**Electron mean free path at 300 K, elastic constant C12 and elastic constant C44 of crystals that contain aluminium**

The table below lists the electron mean free path at 300 K, elastic constant C12 and elastic constant C44 of 19 crystals that contain aluminium. All values were calculated with PBEsol in the unnamed code.

| crystal | structure | electron mean free path at 300 K (nm) | C12 (GPa) | C44 (GPa) |
|---|---|---|---|---|
| Al3CoAg | P3m1 | 24 | 83.2 | 73 |
| AlNi2Cu | P4/mmm | 22 | 126.5 | 142 |
| Al2CoRu | Heusler | 21 | 138.3 | 132 |
| Ti4AlInC2 | P-6m2 | 17 | 70.5 | 105 |
| Al3NiPtIr | P4mm | 16 | 151.3 | 116 |
| Al3PtRu2 | P4/mmm | 16 | 176.7 | 111 |
| TaAl3Ni2 | P4/mmm | 11 | 99.2 | 129 |
| Al2CuRh | Heusler | 9 | 157.4 | 105 |
| Ti2AlN | P6_3/mmc | 9 | 74.3 | 135 |
| TaAlCoRh | P4mm | 8 | 140.4 | 129 |
| TiAlWC | P6_3mc | 7 | 90.3 | 150 |
| Ti4Al3 | P6/mmm | 7 | 45.1 | 90 |
| Ta3Al5 | P4/mmm | 6 | 163.3 | 104 |
| TiNbAlW | P4mm | 6 | 136.2 | 82 |
| Ti2Al5Mo | P4/mmm | 4 | 133.3 | 96 |
| Nb3AlRu2 | P4/mmm | 4 | 102.2 | 81 |
| Al2CuRu3 | P-3m1 | 3 | 156.1 | 91 |
| ZrAlWC | P-6m2 | 2 | 94.3 | 124 |
| Al5RhWMo | P4/mmm | 2 | 159.4 | 93 |

No clear relation between elastic constant C12 and electron mean free path at 300 K can be seen in this table. The lowest elastic constant C12 in this set, 45.1 GPa, belongs to Ti4Al3, and the highest elastic constant C12, 176.7 GPa, belongs to Al3PtRu2. For the 6 crystals that contain titanium, the elastic constant C12 averages 91.6 GPa. The remaining crystals average 134.5 GPa. Al2CoRu and TiNbAlW have nearly the same elastic constant C12, 138.3 GPa and 136.2 GPa, but clearly different values of electron mean free path at 300 K: 21 nm for Al2CoRu and 6 nm for TiNbAlW.